**Formation energy and net spin moment per atom across crystals that contain manganese**

We look at 10 crystals that contain manganese. Their formation energy and net spin moment per atom were calculated with PBE. The code was CP2K. The mean atomic mass is not a calculated result. It follows from the formula.

\begin{tabular}{lrrrr}
\hline
crystal & structure & mean atomic mass (u) & formation energy (eV/atom) & net moment per atom (μB) \\
\hline
MnPd6O8 & Fm-3m & 54.8 & -0.335 & 0.195 \\
Sr2MnFeO6 & Fm-3m & 38.2 & -2.144 & 0.705 \\
Na2MnCl4 & Pbam & 34.7 & -1.625 & 0.714 \\
MnO2 & P4\_2nm & 29.0 & -1.722 & 0.000 \\
Mn2AlO4 & I4\_1/amd & 28.7 & -2.075 & 0.006 \\
Mn2TeSe & P-6m2 & 79.1 & -0.283 & 2.193 \\
MnAlPtSn & F-43m & 98.9 & -0.027 & 0.991 \\
Mn3Co3AsP2 & P-62m & 53.2 & -0.470 & 1.042 \\
Mn5O8 & C2/m & 31.0 & -1.801 & 0.077 \\
Mn2TeSe & P-4m2 & 79.1 & -0.363 & 2.495 \\
\hline
\end{tabular}

The largest net spin moment per atom in the table belongs to Mn2TeSe (P-4m2). The smallest belongs to MnO2. Mean atomic mass and net spin moment per atom tend to go together. Where the mean atomic mass is higher, the net spin moment per atom is usually larger too. MnPd6O8 and Na2MnCl4 are one exception. The mean atomic mass of MnPd6O8 is higher (54.8 u against 34.7 u). But its net spin moment per atom is smaller (0.195 μB against 0.714 μB).